Using VASP 6.6.1 at the r2SCAN level, we calculated the electron affinity, ionisation energy and band gap of 11 films that contain gallium. The table summarizes the results. The crystal structures were relaxed beforehand with PBE.

```
crystal,crystal structure,film,electron affinity (eV),ionisation energy (eV),band gap (eV)
Li3Al2GaO6(10-10),P31m,9.3 Å,3.61,6.19,2.577
Al2Ga3P5(11-20),R3m,7.8 Å,4.18,5.81,1.630
Al2GaP3(010),Imm2,17.5 Å,4.30,5.80,1.498
AlGa2InP4(010),Cm,9.9 Å,3.88,5.69,1.806
GaP(110),zinc blende,5.8 Å,4.92,5.65,0.729
GaInN2(010),Cm,5.1 Å,4.69,5.52,0.828
Ga3As2N(100),Imm2,7.6 Å,3.98,5.46,1.481
GaIn4As3P2(100),Imm2,4.2 Å,3.82,5.39,1.576
GaIn5As6(010),Cm,6.5 Å,4.29,5.11,0.823
GaIn3Sb4(010),Cm,4.6 Å,3.81,5.04,1.228
Al5GaSb6(010),Cm,13.2 Å,4.05,5.00,0.947
```

The band gap spans from 0.729 eV for GaP(110) to 2.577 eV for Li3Al2GaO6(10-10). A larger electron affinity mostly goes with a smaller band gap. The trend does not hold for Al2Ga3P5(11-20) and GaIn3Sb4(010). Although the electron affinity of Al2Ga3P5(11-20) is larger (4.18 eV versus 3.81 eV), its band gap, 1.630 eV, is larger than that of GaIn3Sb4(010), 1.228 eV. Averaged over the 5 crystals that contain aluminium, the band gap is 1.692 eV. The remaining crystals average 1.111 eV.